### Degree of spin polarisation near the Fermi level and maximum atomic spin moment of crystals of three elements

Below, degree of spin polarisation near the Fermi level and maximum atomic spin moment for 10 crystals of three elements. All of it was calculated in FLEUR at the LDA (VWN) level. Structure relaxation was done first, with rev-vdW-DF2, and the values here build on those structures.

| crystal | degree of spin polarisation (%) | max. spin moment of an atom (μB) |
|---|---|---|
| VSn2S6 (P-3m1) | 82.95 | 1.07 |
| VCrTe4 (P2/m) | 67.93 | 2.61 |
| CoAuSn4 (C2/m) | 6.98 | 0.43 |
| Ga2FeS4 (P-3m1) | 43.88 | 3.18 |
| TaCrTe4 (P2/m) | 2.41 | 2.58 |
| MnTeS (P-6m2) | 71.43 | 1.61 |
| ReSnS4 (P3m1) | 45.21 | 0.52 |
| Mn2TeSe (P4mm) | 45.54 | 1.49 |
| CrPtS4 (P2/m) | 46.40 | 2.35 |
| Cr2TeSe (P4mm) | 28.35 | 0.21 |

Looking at maximum atomic spin moment, the range runs from 0.21 μB for Cr2TeSe up to 3.18 μB for Ga2FeS4. There is no clear pattern between maximum atomic spin moment and degree of spin polarisation near the Fermi level across these crystals. The 3 crystals that contain tin have a mean maximum atomic spin moment of 0.67 μB. For the others it is 2.00 μB. With maximum atomic spin moment values of 2.61 μB and 2.58 μB, VCrTe4 and TaCrTe4 are close. Their degrees of spin polarisation near the Fermi level, 67.93 % and 2.41 %, are far apart.